Using CP2K, the maximum gap near the Fermi level and defect formation energy of 8 point defects in crystals that contain aluminium were calculated with LDA. The results are set out in the table below.

<table>
<tr><th>crystal</th><th>crystal structure</th><th>defect</th><th>max. gap near the Fermi level (eV)</th><th>defect formation energy (eV)</th></tr>
<tr><td>GaAl3N4</td><td>P-43m</td><td>H interstitial, cell of 33 atoms</td><td>3.166</td><td>2.89</td></tr>
<tr><td>Al2GaInSe6</td><td>R3</td><td>H interstitial, cell of 31 atoms</td><td>0.256</td><td>0.88</td></tr>
<tr><td>AlSb</td><td>zinc blende</td><td>Al interstitial, cell of 33 atoms</td><td>0.932</td><td>2.83</td></tr>
<tr><td>AlInAs2</td><td>P-4m2</td><td>As-on-Al antisite, +2% biaxial strain in the (001) plane, cell of 32 atoms</td><td>0.440</td><td>2.09</td></tr>
<tr><td>Al2Se3</td><td>Cc</td><td>Se vacancy (site 3 of 3), cell of 29 atoms</td><td>1.865</td><td>2.38</td></tr>
<tr><td>Al3SbAs2</td><td>Imm2</td><td>As-on-Al antisite (next to 2 As and 2 Sb), cell of 30 atoms</td><td>0.357</td><td>1.96</td></tr>
<tr><td>ScZnAlO4</td><td>Imma</td><td>Al-on-Sc antisite, cell of 28 atoms</td><td>3.446</td><td>0.96</td></tr>
<tr><td>Ga3AlN4</td><td>Cmm2</td><td>Ga-on-Al antisite, +1% biaxial strain in the (110) plane, cell of 32 atoms</td><td>2.205</td><td>1.91</td></tr>
</table>

Knowing the defect formation energy of a crystal in this table tells us little about its maximum gap near the Fermi level. The maximum gap near the Fermi level ranges from 0.256 eV for the H interstitial in Al2GaInSe6 to 3.446 eV for the Al-on-Sc antisite in ScZnAlO4.